Using SevenNet-l3i5 in SevenNet 0.13.0, we obtained the density, lattice parameter a and formation energy of 6 crystals of space group P4/nmm that contain tin. The table shows them. The column for mean atomic mass is derived from the formula rather than calculated.

```
crystal	density (g/cm³)	a (Å)	mean atomic mass (u)	formation energy (eV/atom)
MgSnO2	4.6	3.933	44	-1.773
Sn2SeS	5.5	4.211	87	-0.414
MnAlSn	6.5	4.074	67	-0.144
CuSnO2	5.4	3.888	54	-0.886
SrSnP	4.5	4.398	79	-0.763
SnBrCl	4.2	5.062	78	-0.900
```

In most cases, a higher mean atomic mass goes with a larger lattice parameter a. An exception is Sn2SeS. Its mean atomic mass of 87 u is higher than the 78 u of SnBrCl. Its lattice parameter a of 4.211 Å is smaller than the 5.062 Å of SnBrCl. For lattice parameter a, SnBrCl stands at the top with 5.062 Å. CuSnO2 stands at the bottom with 3.888 Å.